The table lists the elastic constant C12 and longitudinal speed of sound of 13 crystals that contain manganese, calculated with MACE-MPA-0 in MACE 0.3.16.

```
crystal               C12 (GPa)  longitudinal speed of sound (km/s)
Mn2NCl (P-4m2)            37.16                                 4.7
MnCoS2 (R-3m)             54.48                                 5.1
Mn2CdFe4Sn (R-3m)         84.36                                 4.5
MnPtGe (P4_2/mmc)         89.34                                 3.9
Mn6NiIr (P-6m2)           96.99                                 5.2
MnZn2Al2Ni3 (P4/mmm)     104.42                                 5.2
La2MnCdO6 (R-3)          116.23                                 4.9
MnAlNiSi (F-43m)         118.20                                 6.1
TiMn2SnO6 (R3)           143.17                                 6.9
Mn2NiSnO6 (R3)           153.43                                 6.8
MnFePt6 (P4/mmm)         192.49                                 4.5
MnPt3 (Cu3Au type)       197.58                                 4.5
MnCoIrGe (F-43m)         210.34                                 4.9
```

Sorting the rows by longitudinal speed of sound leaves the elastic constant C12 without any recognisable pattern. Averaged over the 3 crystals that contain platinum, the elastic constant C12 is 159.80 GPa. For the rest it is 111.88 GPa. The elastic constant C12 ranges from 37.16 GPa for Mn2NCl to 210.34 GPa for MnCoIrGe.